This entry collects effective hole mass, minimum direct gap and effective electron mass of 8 crystals that contain germanium, each obtained with AM05 in VASP. Before these calculations, all structures had been relaxed with PBE.

```
crystal     structure  hole mass (mₑ)  minimum direct gap (eV)  electron mass (mₑ)
Ge2Sn3O10        Cmmm             1.5                      0.7               0.172
SiGe2SnO8        Immm             1.4                      1.6               0.240
Si2GeSnO8        P2/m             1.3                      2.1               0.285
ZrGe3Sn2O9      P-3m1             1.8                      2.2               0.474
Si2GeN4           R3m             0.9                      2.5               0.375
Ge2N2O         Cmc2_1             1.5                      2.7               0.320
Si6GeC7           R3m             0.6                      3.0               0.413
Si3GeO8          Immm             1.3                      3.4               0.397
```

- Crystals with a larger effective electron mass mostly have a larger minimum direct gap as well, though not without exception.
- The tendency does not hold for ZrGe3Sn2O9 and Ge2N2O. With a larger effective electron mass (0.474 mₑ against 0.320 mₑ), ZrGe3Sn2O9 still has a smaller minimum direct gap (2.2 eV against 2.7 eV).
- The effective electron masses span 0.172 mₑ (Ge2Sn3O10) to 0.474 mₑ (ZrGe3Sn2O9).